The table that follows reports the formation energy, elastic constant C13, bulk modulus and mean nearest-neighbour distance of 10 crystals of space group R-3 that contain oxygen, each calculated with MACE-MPA-0 in MACE 0.3.16.

```
crystal,formation energy (eV/atom),C13 (GPa),bulk modulus (GPa),mean nearest-neighbour distance (Å)
Li16Nb2P8O,-0.8296,32.3,50,2.36
SnPbBi2O6,-1.4308,27.4,69,2.20
La2SnPbO6,-2.5272,40.0,84,2.21
ScGaBi2O6,-2.0608,31.6,96,2.11
TiHgB2O6,-2.3063,66.6,112,1.55
MgZrO3,-3.2052,76.6,139,2.06
CaLa2SiO6,-3.2810,94.8,140,1.98
MgHfO3,-3.3334,76.8,143,2.05
MgTiO3,-3.1156,79.0,161,1.91
NbAg2OsO6,-1.3455,135.7,169,2.06
```

Among these crystals, NbAg2OsO6 has the highest elastic constant C13 at 135.7 GPa, while SnPbBi2O6 has the lowest at 27.4 GPa. Crystals with a higher bulk modulus tend to have a higher elastic constant C13 as well. Compare SnPbBi2O6 with Li16Nb2P8O. The bulk modulus is higher for SnPbBi2O6 (69 GPa against 50 GPa), but the elastic constant C13 of SnPbBi2O6 is lower (27.4 GPa against 32.3 GPa). Along MgTiO3 79.0 GPa, MgZrO3 76.6 GPa, MgHfO3 76.8 GPa, in which only one element changes down its group, the elastic constant C13 follows no steady trend.